Each row of the table is one of 6 films with (10-10) faces. The columns hold work function and density of states near the Fermi level. These were obtained from calculations with PBE in VASP. The crystal structures were relaxed beforehand with PBEsol.

```
crystal         crystal structure                     film  work function (eV)  DOS within 0.2 eV of the Fermi level (states/eV per atom)
TaN(10-10)                  P-62m                   12.0 Å                4.37                                                        0.3
TiNbC2(10-10)                R-3m                    5.4 Å                3.98                                                        0.6
ScTe(10-10)             NiAs type                   14.0 Å                3.70                                                        0.7
CdNiSn2(10-10)              P-3m1                    3.7 Å                4.27                                                        0.8
Sc(10-10)                     hcp                   11.4 Å                3.56                                                        1.9
La(10-10)                       –  10 Å, La at the surface                3.06                                                        1.9
```

In this table, a larger work function tends to go with a lower density of states near the Fermi level. The tendency has exceptions. The tendency does not hold for every pair. For CdNiSn2(10-10), the work function is larger than for TiNbC2(10-10) (4.27 eV and 3.98 eV), but the density of states near the Fermi level is higher (0.8 states/eV per atom and 0.6 states/eV per atom). The work function ranges from 3.06 eV for La(10-10) to 4.37 eV for TaN(10-10).